### Results for crystals of space group P4/mmm: elastic constant C13 and mean nearest-neighbour distance

Below, the elastic constant C13 and mean nearest-neighbour distance are listed for 10 crystals of space group P4/mmm. These values were obtained from calculations with SevenNet-0 in SevenNet 0.13.0.

```
crystal    C13 (GPa)  mean nearest-neighbour distance (Å)
NiPt2Ru          207                               2.7012
AlNi6Ru          191                               2.5173
CoRuSi2          188                               2.4522
FeNiPt2          152                               2.6603
ZrInCN           125                               2.3276
KLaRu2O6         113                               2.1362
BaHf2SnO6         96                               2.2542
Mn6GaCdC2         94                               2.0924
CsLaSn2O6         86                               2.2360
Sr2CoNiO5         74                               2.0355
```

The mean nearest-neighbour distance ranges from 2.0355 Å for Sr2CoNiO5 to 2.7012 Å for NiPt2Ru. Where the elastic constant C13 is higher, the mean nearest-neighbour distance is mostly larger too. An exception is seen with AlNi6Ru and FeNiPt2: AlNi6Ru has the higher elastic constant C13 (191 GPa against 152 GPa), yet its mean nearest-neighbour distance (2.5173 Å) is smaller than that of FeNiPt2 (2.6603 Å).